**Computed values for crystals of space group Cm: band gap and formation energy**

For 8 crystals of space group Cm we have calculated the band gap and formation energy with PBEsol, using Quantum ESPRESSO, and the results are collected in the following table. The mean atomic mass in the table is not a result of the calculations. It follows directly from the formula.

```
crystal       mean atomic mass (u)  band gap (eV)  formation energy (eV/atom)
ScAl2GaN4                     28.1           3.01                      −1.271
ScAl2GaIn2N6                  40.2           1.58                      −0.847
Al4B2As5P                     44.6           0.21                      −0.158
Y3Ga2InN6                     50.4           1.28                      −0.895
GaIn4BAs3P3                   71.5           0.20                      −0.119
Cd2SeS                        84.0           0.71                      −0.587
WSiGe                         94.9           0.00                      −0.215
AlInTlAs3                     95.2           0.00                      −0.149
```

Of all the crystals in the table, GaIn4BAs3P3 has the highest formation energy, −0.119 eV/atom, and ScAl2GaN4 the lowest, −1.271 eV/atom. The band gap tends to run against the formation energy. Crystals whose formation energy is higher mostly show a smaller band gap, though not in every case. Compare GaIn4BAs3P3 with WSiGe. The formation energy is −0.119 eV/atom for GaIn4BAs3P3 and −0.215 eV/atom for WSiGe, so that of GaIn4BAs3P3 is higher. Even so, the band gap of GaIn4BAs3P3, 0.20 eV, is larger than that of WSiGe, 0.00 eV. These calculations do not tell us whether every crystal listed can be made. Some of them have so far existed only on paper.